# Indium-doped crystals and their calculated density of states near the Fermi level, distance to the site's neighbours and change in volume per atom

Here are 10 indium-doped crystals with their density of states near the Fermi level, distance to the site's neighbours and change in volume per atom. Every value comes from a PBE calculation in the unnamed code.

| crystal | crystal structure | defect | DOS within 0.4 eV of the Fermi level (states/eV per atom) | mean distance to neighbours (Å) | change in volume (%) |
|---|---|---|---|---|---|
| Y3Ti3Al2C2 | P4mm | In-doped, cell of 30 atoms | 0.7 | 3.195 | 0.54 |
| ScAl | CsCl type | In-doped, cell of 32 atoms | 0.5 | 2.982 | 1.19 |
| PtTeSe | P3m1 | In-doped, cell of 27 atoms | 0.3 | 2.857 | 3.75 |
| TiSi2 | Fddd | In-doped, +2.4% biaxial strain in the (001) plane, cell of 36 atoms | 0.4 | 2.809 | 0.85 |
| SrAl2GaSi | P-3m1 | In-doped, cell of 40 atoms | 0.3 | 2.807 | 1.10 |
| Pt3IrSi4 | Pm | In-doped, cell of 32 atoms | 0.2 | 2.741 | 1.85 |
| Ge3Sn | R3m | In-doped, cell of 28 atoms | 0.2 | 2.725 | 1.57 |
| Si3GeSnC3 | P3m1 | In-doped, cell of 32 atoms | 0.2 | 2.690 | 0.19 |
| NiSi2 | fluorite | In-doped, cell of 24 atoms | 0.3 | 2.493 | 2.93 |
| Si8GeC7 | Pm | In-doped, cell of 32 atoms | 0.0 | 2.203 | 2.82 |

The largest distance to the site's neighbours belongs to In-doped Y3Ti3Al2C2, at 3.195 Å, and the smallest distance to the site's neighbours to In-doped Si8GeC7, at 2.203 Å. Crystals with a higher density of states near the Fermi level tend to have a larger distance to the site's neighbours as well, though not in every case. Take In-doped NiSi2 and In-doped Pt3IrSi4: the density of states near the Fermi level is higher for In-doped NiSi2 (0.3 states/eV per atom against 0.2 states/eV per atom), but the distance to the site's neighbours is smaller (2.493 Å against 2.741 Å). The mean distance to the site's neighbours is 2.995 Å for the 3 crystals that contain aluminium and 2.645 Å for all the others.